### Calculated band gap and effective electron mass for crystals of 5 elements

The table below lists band gap and effective electron mass for 7 crystals of 5 elements, calculated with PW91 in GPAW. Structural relaxation had been carried out earlier with PBE, not with the method of these calculations. It is known that PW91 usually underestimates band gaps relative to measurement.

```
crystal        structure  band gap (eV)  electron mass (mₑ)
BaSr2MgSn2O8       P-3m1          2.210               0.360
Al3GaIn4As2P6         Pm          0.378               0.070
ZrHfSiGeO8           I-4          3.895               1.632
Li2Pt4BiAsO8        P4mm          0.509               0.407
ZnBe2Cd4HgSe8         Cm          0.646               0.088
BaSr2MgGe2O8       P-3m1          3.762               0.385
Na2LiC3N3O3           Cm          4.590               0.669
```

- The largest effective electron mass in the table is that of ZrHfSiGeO8, at 1.632 mₑ, and the smallest is that of Al3GaIn4As2P6, at 0.070 mₑ.
- A larger band gap mostly goes together with a larger effective electron mass in this table.
- Against the tendency, BaSr2MgSn2O8 shows a larger band gap than Li2Pt4BiAsO8 (2.210 eV against 0.509 eV) together with a smaller effective electron mass (0.360 mₑ against 0.407 mₑ).